**Films with (010) faces: ionisation energy, electron affinity and band gap**

Here we turn to 15 films with (010) faces, whose ionisation energy, electron affinity and band gap were calculated with r2SCAN. All calculations were made in the unnamed plane-wave code, and the table below sets out the results.

```
crystal	crystal structure	film	ionisation energy (eV)	electron affinity (eV)	band gap (eV)
LaTaO4(010)	P2/c	17.0 Å	7.0	2.63	4.4
HfO2(010)	Pnma	9.9 Å	7.7	3.35	4.3
LuTaO4(010)	Pc	10.1 Å	7.6	3.46	4.2
TiO2(010)	Pbca	4.6 Å	8.4	4.61	3.8
ZrO2(010)	–	10 Å, O at the surface	7.3	3.58	3.7
SrW2O6(010)	C2/m	4.4 Å	6.6	3.57	3.0
TiGeO4(010)	Cmmm	6.4 Å	8.2	5.96	2.2
MgZn2O3(010)	Imm2	19.6 Å	6.3	4.22	2.0
SiGe5(010)	Imm2	6.0 Å, H-capped	4.8	3.14	1.7
HfSiO4(010)	Cmmm	9.8 Å	7.0	5.42	1.6
Sc2InN3(010)	Immm	9.2 Å	4.2	2.58	1.6
SiSn(010)	Cm	6.3 Å, H-capped	4.8	3.36	1.5
Al2In2PN3(010)	Cm	7.0 Å	5.6	4.18	1.4
BaSe2(010)	C2/c	7.2 Å	3.9	2.88	1.0
HgP4(010)	P2_1/c	13.0 Å	5.1	4.40	0.7
```

- The largest band gap in the table belongs to LaTaO4(010) (4.4 eV), the smallest to HgP4(010) (0.7 eV).
- As a broad tendency, the crystals with the higher ionisation energy are also those with the larger band gap, but the tendency admits exceptions.
- Compare TiGeO4(010) with LaTaO4(010). The ionisation energy is 8.2 eV for TiGeO4(010) and 7.0 eV for LaTaO4(010), so that of TiGeO4(010) is higher. Even so, the band gap of TiGeO4(010), 2.2 eV, is smaller than that of LaTaO4(010), 4.4 eV.
- HgP4(010) and Sc2InN3(010) also do not follow the tendency. With 5.1 eV, the ionisation energy of HgP4(010) is higher than the 4.2 eV of Sc2InN3(010), while the band gap of HgP4(010), 0.7 eV, is smaller than that of Sc2InN3(010), 1.6 eV.